Below are 8 crystals of space group P6_3/mmc. The columns give their maximum atomic spin moments. These values come from AM05 calculations in SIESTA 5.4.2. A separate relaxation with PBE gave the crystal structures. The column for mean atomic mass needs no calculation. It follows directly from the formula.

| crystal | mean atomic mass (u) | max. spin moment of an atom (μB) |
|---|---|---|
| MnInPt | 121.61 | 3.8 |
| MnPtGe | 107.55 | 3.5 |
| MnGaPt | 106.58 | 3.6 |
| Co3W | 90.16 | 0.1 |
| CrSb | 86.88 | 3.4 |
| Ru2Si | 76.74 | 0.0 |
| Zr2Fe3Ge | 70.44 | 1.7 |
| VHI | 59.62 | 2.8 |

Crystals with a larger maximum atomic spin moment mostly have a higher mean atomic mass as well. This is a tendency, not a strict rule. An exception: VHI has a maximum atomic spin moment of 2.8 μB, above the 0.1 μB of Co3W. Its mean atomic mass, 59.62 u, is lower than the 90.16 u of Co3W. Split the table by whether the crystals contain manganese. The 3 that do have a mean maximum atomic spin moment of 3.6 μB. The rest have 1.6 μB.